Calculated shear modulus, elastic constant C33 and volume per atom of crystals that contain gallium

Below are calculated values for 6 crystals that contain gallium. The table gives the shear modulus, elastic constant C33 and volume per atom, computed with PBEsol in VASP 6.6.1.

| crystal | structure | shear modulus (GPa) | C33 (GPa) | volume per atom (Å³) |
|---|---|---|---|---|
| AlGaIn2As4 | P3m1 | 30.66 | 127.34 | 25.457 |
| GaAlN2 | P-4m2 | 112.08 | 275.46 | 10.915 |
| GaIn5As3P3 | P3m1 | 29.96 | 123.65 | 25.886 |
| Ga2CO | P3m1 | 60.62 | 216.34 | 12.329 |
| MgGa2GeN4 | I-4 | 94.44 | 253.42 | 11.523 |
| Li3Ga2 | R-3m | 36.47 | 94.01 | 14.641 |

The largest volume per atom belongs to GaIn5As3P3, at 25.886 Å³. The smallest belongs to GaAlN2, at 10.915 Å³. Ranking the crystals by volume per atom gives the same list as ranking them by shear modulus, read backwards.